Below are the maximum shift of a host atom, maximum gap near the Fermi level and outward shift of the neighbours for 10 point defects in crystals that contain gallium. All values were calculated with PBEsol using VASP 6.6.1.

```
crystal       crystal structure                                                                                       defect  max. shift of a host atom (Å)  max. gap near the Fermi level (eV)  mean outward shift of neighbours (Å)
GaAlP2                      R3m  Ga-on-Al antisite (site 1 of 2), −2.4% biaxial strain in the (0001) plane, cell of 32 atoms                           0.01                                 1.1                                   0.0
Al7GaN8                      Pm                                                    N vacancy (site 3 of 8), cell of 31 atoms                           0.08                                 2.7                                   0.0
AlGaIn2P4                   I-4                                                          In-on-Al antisite, cell of 32 atoms                           0.14                                 1.3                                   0.1
AlGaSbAs                   P3m1                                                          As-on-Sb antisite, cell of 36 atoms                           0.14                                 0.3                                  -0.1
Al2GaInO6                    Cm                                            In-on-Al antisite (site 1 of 2), cell of 30 atoms                           0.23                                 2.6                                   0.2
Al3GaB2N6                  P31m                                                           Ga-on-B antisite, cell of 36 atoms                           0.26                                 3.8                                   0.3
Ga3In2As3P2                  Cm                                          Ga vacancy (next to 2 As and 2 P), cell of 29 atoms                           0.28                                 0.4                                  -0.3
AlGaO3                      R32                                                                 Ga vacancy, cell of 39 atoms                           0.33                                 3.7                                   0.1
MgZnAl2Ga2O8               Imm2                                    O vacancy (next to 2 Al, 1 Ga and 1 Mg), cell of 27 atoms                           0.41                                 2.2                                  -0.1
Ga2CdSnO6                 P-3m1                                                   O vacancy (next to 3 Sn), cell of 29 atoms                           0.66                                 0.3                                   0.1
```

For these crystals, the outward shift of the neighbours does not follow the maximum shift of a host atom in any clear way.